How selenium-doped crystals differ in substitution energy and gap between filled and empty levels

Calculations with r2SCAN in the unnamed plane-wave code give the substitution energy and gap between filled and empty levels of 9 selenium-doped crystals, collected in the table below.

| crystal | crystal structure | defect | substitution energy (eV) | gap between filled and empty levels (eV) |
|---|---|---|---|---|
| Ta2O5 | Cmmm | Se-doped, cell of 42 atoms | 4.8 | 1.8 |
| YSc2InN4 | I-4m2 | Se-doped, cell of 32 atoms | 3.0 | 0.0 |
| GeO2 | P4_2/mnm | Se-doped, cell of 48 atoms | 5.4 | 2.2 |
| MgSiO3 | Pnma | Se-doped, cell of 40 atoms | 8.8 | 4.6 |
| Ga2TeS2 | I4_1md | Se-doped, cell of 30 atoms | -0.4 | 2.4 |
| ZnS | R3m | Se-doped, cell of 30 atoms | 4.0 | 1.6 |
| MgO2 | Pa-3 | Se-doped, cell of 48 atoms | 3.4 | 3.6 |
| PbO2 | Pa-3 | Se-doped, cell of 24 atoms | 3.2 | 0.0 |
| Hg3S2Cl2 | I2_13 | Se-doped, cell of 28 atoms | -0.1 | 2.4 |

Knowing the gap between filled and empty levels of a crystal here says little about its substitution energy. The defects are taken as neutral, with energies for atoms exchanged with the pure elements.